Distance to the site's neighbours, change in volume per atom and maximum gap near the Fermi level of point defects in crystals that contain magnesium

Below are 14 point defects in crystals that contain magnesium with their distance to the site's neighbours, change in volume per atom and maximum gap near the Fermi level, calculated with PBEsol using the unnamed plane-wave code.

| crystal | crystal structure | defect | mean distance to neighbours (Å) | change in volume (%) | max. gap near the Fermi level (eV) |
|---|---|---|---|---|---|
| MgSnO2 | P2_1/m | Ga-doped, cell of 32 atoms | 1.999 | −0.99 | 0.52 |
| MgCu2SiSe4 | Pmn2_1 | S-doped, cell of 32 atoms | 2.289 | −1.07 | 0.91 |
| MgSe | rock salt | Te-doped, cell of 54 atoms | 2.839 | 1.03 | 1.63 |
| Mg2SeS | P-4m2 | Cl-doped, cell of 32 atoms | 2.639 | 0.69 | 2.49 |
| MgZnGe2O6 | R3 | F-doped, cell of 40 atoms | 2.105 | 2.35 | 2.66 |
| Mg3Zn2HgO6 | C2 | Cl-doped, cell of 36 atoms | 2.416 | 3.59 | 0.95 |
| MgAl2O4 | Cmcm | Cd-doped, cell of 70 atoms | 2.153 | 1.96 | 4.48 |
| Mg2ZnO3 | P-3m1 | 4.17% N | 2.056 | 0.15 | 1.71 |
| MgZn7O8 | Amm2 | Ga-doped, cell of 32 atoms | 1.887 | 0.73 | 0.76 |
| MgZn4Te2Se3 | Cm | 6.67% As | 2.390 | −0.13 | 1.18 |
| BaMgF4 | Cmc2_1 | 6.25% Cl | 2.348 | 5.97 | 6.08 |
| Mg3Zn2O5 | R-3m | 6.67% F | 2.254 | 3.36 | 1.90 |
| MgO2 | Pa-3 | Se-doped, cell of 48 atoms | 1.820 | 3.76 | 3.00 |
| Mg2GeO4 | spinel | Cd-doped, cell of 56 atoms | 2.226 | 1.54 | 2.70 |

Of all entries, BaMgF4 with 6.25% Cl has the largest change in volume per atom (5.97 %) and S-doped MgCu2SiSe4 the smallest change in volume per atom (−1.07 %). Crystals with a larger maximum gap near the Fermi level tend to have a larger change in volume per atom as well.

Cl-doped Mg2SeS and Cl-doped Mg3Zn2HgO6 are an exception. Cl-doped Mg2SeS has a larger maximum gap near the Fermi level than Cl-doped Mg3Zn2HgO6 (2.49 eV and 0.95 eV), but a smaller change in volume per atom (0.69 % and 3.59 %). Likewise, MgZn4Te2Se3 with 6.67% As has a larger maximum gap near the Fermi level than Ga-doped MgZn7O8, at 1.18 eV against 0.76 eV, and still a smaller change in volume per atom, at −0.13 % against 0.73 %. Averaged over the 4 crystals that contain selenium, the change in volume per atom is 0.13 %. For the others it is 2.24 %.